For 10 films with (11-20) faces I computed minimum direct gap, ionisation energy and electron affinity at the PBE level in CP2K. The table gives the values. Before these calculations, I had relaxed the crystal structures with PBEsol.

| crystal | crystal structure | film | minimum direct gap (eV) | ionisation energy (eV) | electron affinity (eV) |
|---|---|---|---|---|---|
| CdAs2O6(11-20) | P-31m | 4.9 Å | 2.320 | 7.6 | 5.31 |
| AlBP2(11-20) | R3m | 7.0 Å | 1.036 | 5.4 | 4.57 |
| GaIn4SbAs4(11-20) | R3m | 6.5 Å | 0.574 | 4.8 | 4.51 |
| ScInSe3(11-20) | P6_3/mmc | 4.3 Å | 1.479 | 5.7 | 4.20 |
| InBAs2(11-20) | P3m1 | 7.5 Å | 0.836 | 4.6 | 4.09 |
| Al2SbAs(11-20) | P3m1 | 4.2 Å | 1.801 | 5.6 | 3.84 |
| Al3Ga2As3P2(11-20) | R3m | 4.0 Å | 2.092 | 5.7 | 3.82 |
| TlBiTe2(11-20) | R-3m | 9.0 Å | 0.940 | 4.4 | 3.78 |
| SnPbTeSe(11-20) | R3m | 4.4 Å | 1.196 | 4.6 | 3.50 |
| SiGe(11-20) | R-3m | 5.9 Å, H-capped | 1.551 | 4.8 | 3.21 |

Of all the crystals, CdAs2O6(11-20) has the largest minimum direct gap, at 2.320 eV, and GaIn4SbAs4(11-20) has the smallest, at 0.574 eV. On the whole, a higher ionisation energy goes with a larger minimum direct gap in this table.

This does not hold for GaIn4SbAs4(11-20) and TlBiTe2(11-20). Although GaIn4SbAs4(11-20) has the higher ionisation energy (4.8 eV against 4.4 eV), its minimum direct gap of 0.574 eV is smaller than that of TlBiTe2(11-20), 0.940 eV. Averaged over the 3 crystals that contain indium, the minimum direct gap is 0.963 eV, against 1.562 eV for the remaining ones.